For 17 silicon-doped crystals, the substitution energy and distance to the site's neighbours given below were calculated with r2SCAN using VASP 6.6.1.

| crystal | crystal structure | defect | substitution energy (eV) | mean distance to neighbours (Å) |
|---|---|---|---|---|
| AlBO3 | R-3c | Si-doped, cell of 40 atoms | 3.7 | 1.64 |
| Al5BN6 | R3 | Si-doped, cell of 48 atoms | 1.6 | 1.77 |
| B6P | R-3m | Si-doped, cell of 28 atoms | 3.9 | 1.97 |
| MgSnP2S6 | – | Si-doped, sheet, cell of 30 atoms | −0.7 | 2.14 |
| Cu2ZnSnSe4 | I-4 | Si-doped, cell of 32 atoms | 2.6 | 2.33 |
| Al5As3P2 | R3m | Si-doped, cell of 30 atoms | 2.2 | 2.36 |
| Ga2SbAs | P3m1 | Si-doped, cell of 36 atoms | 0.6 | 2.39 |
| AlB2 | P6/mmm | Si-doped, cell of 24 atoms | 2.3 | 2.40 |
| AlGa2SbAs2 | P3m1 | Si-doped, cell of 24 atoms | 1.7 | 2.42 |
| Hf3TiC4 | Pm-3m | Si-doped, cell of 32 atoms | 3.1 | 2.45 |
| AlIn5N6 | P3m1 | Si-doped, cell of 36 atoms | 3.6 | 2.47 |
| YSc3InN5 | R3m | Si-doped, cell of 30 atoms | 6.6 | 2.53 |
| YScInN3 | I4mm | Si-doped, cell of 30 atoms | 4.4 | 2.60 |
| LiMgP | half-Heusler | Si-doped, cell of 48 atoms | 3.3 | 2.62 |
| ZrAl2 | P6_3/mmc | Si-doped, cell of 36 atoms | 0.3 | 2.64 |
| AlPt3 | I4/mcm | Si-doped, cell of 32 atoms | 1.0 | 2.75 |
| SrLiSb | Pnma | Si-doped, cell of 24 atoms | 2.7 | 3.18 |

The distance to the site's neighbours ranges from 1.64 Å for Si-doped AlBO3 to 3.18 Å for Si-doped SrLiSb. Knowing the substitution energy of a crystal in this table says little about its distance to the site's neighbours. The 4 crystals that contain boron have a mean distance to the site's neighbours of 1.94 Å, the others one of 2.53 Å.

Defect energies are given for neutral defects, with atoms exchanged with the pure elements.